Results for crystals of space group Pmm2 that contain phosphorus: lattice parameter c and lattice parameter b

Below: lattice parameter c and lattice parameter b for 6 crystals of space group Pmm2 that contain phosphorus, as calculated with TPSS in VASP 6.6.1. The mean atomic mass in the table was not calculated in these runs. It follows from the formula.

```
crystal  c (Å)  mean atomic mass (u)  b (Å)
AlInAsP   5.83                    62   4.12
AlGaSbP   5.84                    62   4.12
InBAsP    5.86                    58   3.79
GaInAsP   5.86                    73   4.12
BaPbPBr   8.12                   114   5.25
BaPbPI    8.51                   126   5.25
```

Crystals with a higher mean atomic mass mostly had a larger lattice parameter c as well. Against this tendency, the lattice parameter c of AlInAsP (5.83 Å) was smaller than that of InBAsP (5.86 Å), even though AlInAsP had the higher mean atomic mass (62 u against 58 u).